**Maximum shift of a host atom, defect formation energy and outward shift of the neighbours of point defects in crystals that contain sulfur**

For 9 point defects in crystals that contain sulfur, the maximum shift of a host atom, defect formation energy and outward shift of the neighbours were calculated at the PET-OMat-S level using UPET. The results are collected in the following table.

```
crystal,crystal structure,defect,max. shift of a host atom (Å),defect formation energy (eV),mean outward shift of neighbours (Å)
TiSeS,–,"Ti vacancy, sheet, cell of 35 atoms",0.1,5.658,0.08
Zn2SeS,P3m1,"Zn vacancy (site 4 of 6), cell of 47 atoms",0.2,3.222,-0.04
MgS,P6_3mc,"Mg vacancy (site 3 of 4), cell of 63 atoms",0.1,2.409,0.10
Na2AgBi3S6,C2/m,"Ag-on-Na antisite, cell of 24 atoms",0.2,2.122,-0.06
ZnS,zinc blende,"S vacancy, cell of 31 atoms",0.3,2.047,-0.25
SnSeS,Imma,"Sn-on-Se antisite, cell of 24 atoms",0.5,0.951,0.01
Sc4Se3S3,–,"Se-on-S antisite (6-fold site), sheet, cell of 20 atoms",0.1,0.290,0.05
Ga3InS6,R3,"In-on-Ga antisite (site 3 of 3), cell of 30 atoms",0.1,0.070,0.11
TaCr3Ag2S8,R-3m,"Cr-on-Ag antisite, cell of 28 atoms",0.2,-0.040,-0.08
```

No clear trend connects the defect formation energy with the outward shift of the neighbours for these crystals.

The defects carry no charge. Atoms added or removed are exchanged with the pure elements.